This report covers 16 crystals that contain oxygen. Their band gap on the k-point mesh and net spin moment per atom were obtained from r2SCAN calculations carried out with VASP 6.6.1. Before these calculations, the structures had already been relaxed with PBE+U. Zero stands for any gap under 0.1 eV. The mean atomic mass in the table is not a result of the calculations but follows directly from the formula.

```
crystal,gap on the k-point mesh (eV),mean atomic mass (u),net moment per atom (μB)
Cs2CrAg3O4 (Ibam),0.0,71,0.186
CrTlO3 (Pnma),0.3,61,0.000
Ta2Co2O6F (Fd-3m),0.0,54,0.480
CaV2Bi2O9 (Aea2),2.1,50,0.000
VTlPO4 (C2/c),1.6,50,0.000
Sr3ScFeO6 (R-3c),1.6,42,0.000
YNiO3 (Pnma),0.0,39,0.200
Y2FeGe4O12 (P-1),0.5,38,0.211
Ca2Cr3CdO9 (P2_1/m),0.0,33,0.400
RbV4O8 (Cm),0.1,32,0.385
Li2Nb2MnO7 (I4/mmm),1.9,31,0.000
K6Mn2O7 (P2_1/c),1.1,30,0.000
CaTi4Ni3O12 (Im-3),1.3,30,0.300
V2Fe2O7 (Fdd2),0.2,30,0.727
Na2CrGeO5 (P2_12_12),0.5,28,0.222
Li2V3FeO8 (Cmc2_1),0.3,25,0.071
```

Crystals with a larger band gap on the k-point mesh tend to have a smaller net spin moment per atom, though this is not a strict rule. An example that breaks the trend is CaTi4Ni3O12, which has a larger band gap on the k-point mesh than CrTlO3 (1.3 eV and 0.3 eV) but a net spin moment per atom that is larger (0.300 μB and 0.000 μB). Another exception appears when V2Fe2O7 is compared with Cs2CrAg3O4. Although V2Fe2O7 has the larger band gap on the k-point mesh of the two (0.2 eV versus 0.0 eV), its net spin moment per atom of 0.727 μB is larger than the value of 0.186 μB found for Cs2CrAg3O4.